## Crystals of space group P3m1: calculated density of states near the Fermi level, volume per atom and density

The values in the table below are the density of states near the Fermi level, volume per atom and density of 9 crystals of space group P3m1, calculated with LDA using CP2K. I included the mean atomic mass, though it comes from the formula alone and not from the calculations.

| crystal | DOS within 0.2 eV of the Fermi level (states/eV per atom) | volume per atom (Å³) | density (g/cm³) | mean atomic mass (u) |
|---|---|---|---|---|
| Ni3Si5As | 0.23 | 13.30 | 5.43 | 43 |
| Ga4SbAsN2 | 0.20 | 16.77 | 6.23 | 63 |
| AlCoAg2 | 0.65 | 14.23 | 8.80 | 75 |
| In2BP3 | 0.03 | 20.23 | 4.56 | 56 |
| InCuAg | 0.31 | 16.64 | 9.52 | 95 |
| AlSn | 0.47 | 21.46 | 5.64 | 73 |
| InBAs2 | 0.17 | 19.81 | 5.77 | 69 |
| Si2Sn3C3 | 0.19 | 15.87 | 5.86 | 56 |
| GeSn4C3 | 0.16 | 17.72 | 6.84 | 73 |

The mean atomic mass follows the density fairly well, in the sense that crystals whose density is higher mostly have a higher mean atomic mass too. Ga4SbAsN2 and AlSn go against the trend. With a density of 6.23 g/cm³, Ga4SbAsN2 lies above AlSn at 5.64 g/cm³, while its mean atomic mass is lower, at 63 u against 73 u.

AlSn has the heavier atoms, yet it is less dense than Ga4SbAsN2. This follows from its larger volume per atom, 21.46 Å³ against 16.77 Å³, since density is simply mean atomic mass over volume per atom. No crystal in the table has a density above that of InCuAg, which is 9.52 g/cm³, or below that of In2BP3, which is 4.56 g/cm³.